# Calculated Fermi velocity and density of crystals that contain selenium

Each row of the table is one of 6 crystals that contain selenium. The Fermi velocity and density are given for each. The calculations used vdW-DF-cx and were run in SIESTA 5.4.2.

```
crystal,structure,mean Fermi velocity (×10⁵ m/s),density (g/cm³)
MgCuSeS,P3m1,3.31,3.718
AlAuSe2,R3m,3.41,6.161
CuGeAsSe,R3m,4.09,5.369
InSe,zinc blende,5.17,4.572
CdSnTeSe,P4/mmm,6.80,6.677
InSe,NiAs type,7.60,6.236
```

The Fermi velocity and the density tend to rise together in this table. A crystal with a higher Fermi velocity will most often have a higher density. A few may break the pattern. Not every pair follows the trend. For InSe (zinc blende) the Fermi velocity is 5.17 ×10⁵ m/s and the density is 4.572 g/cm³. For AlAuSe2 they are 3.41 ×10⁵ m/s and 6.161 g/cm³. So InSe (zinc blende) has the higher Fermi velocity, but its density is lower. Start with the extremes. CdSnTeSe has the highest density in the table, at 6.677 g/cm³. MgCuSeS has the lowest, at 3.718 g/cm³.